Listed below are the volumes per atom of 8 crystals of space group P3m1, as calculated with HSE06 using the unnamed code. The mean atomic mass depends only on the chemical formula and is therefore not a result of the calculations.

| crystal | mean atomic mass (u) | volume per atom (Å³) |
|---|---|---|
| GaAlSb2 | 85 | 29.134 |
| AlInSbAs | 85 | 28.832 |
| GaAlAs2 | 62 | 22.940 |
| Si5Ge6Pb | 65 | 22.809 |
| Zn3HgS4 | 66 | 21.360 |
| GaAlP2 | 40 | 20.470 |
| AlBAs2 | 47 | 18.047 |
| Mg2ZnCdO4 | 36 | 12.918 |

The volume per atom ranges from 12.918 Å³ for Mg2ZnCdO4 to 29.134 Å³ for GaAlSb2. In general, a higher mean atomic mass is accompanied by a larger volume per atom. This trend is not followed by Zn3HgS4 and GaAlAs2. For Zn3HgS4, the mean atomic mass is 66 u and the volume per atom is 21.360 Å³, while for GaAlAs2 they are 62 u and 22.940 Å³. Thus the mean atomic mass of Zn3HgS4 is higher, but its volume per atom is smaller. Descending the group in the series GaAlP2 20.470 Å³, GaAlAs2 22.940 Å³, GaAlSb2 29.134 Å³ leads to a higher volume per atom at every step.